Table of calculated maximum atomic spin moment and gap between filled and empty levels: germanium vacancies

For 9 germanium vacancies, the maximum atomic spin moment and gap between filled and empty levels were calculated with HSE06@PBE, using GPAW. The results are given in the table below. The calculations were performed on crystal structures previously relaxed with PBE.

```
crystal,crystal structure,defect,max. spin moment of an atom (μB),gap between filled and empty levels (eV)
GeSnS4,–,"Ge vacancy, sheet, cell of 23 atoms",0.314,1.542
Ge3N4,I-43d,"Ge vacancy, cell of 27 atoms",0.259,1.236
Ge2N2O,Cmc2_1,"Ge vacancy, cell of 29 atoms",0.436,1.800
SiGeN2O,Cm,"Ge vacancy, cell of 29 atoms",0.385,0.754
MgZnGeO4,I2_12_12_1,"Ge vacancy, cell of 27 atoms",0.480,2.362
SiGeO4,Cc,"Ge vacancy (site 1 of 2), cell of 23 atoms",0.568,1.243
GeO2,P3_121,"Ge vacancy, cell of 26 atoms",0.611,0.805
HfGeO4,Cmmm,"Ge vacancy, cell of 23 atoms",0.613,1.385
Si2GeO6,C2,"Ge vacancy, cell of 35 atoms",0.513,2.417
```

There is no clear connection between the maximum atomic spin moment and the gap between filled and empty levels of these crystals.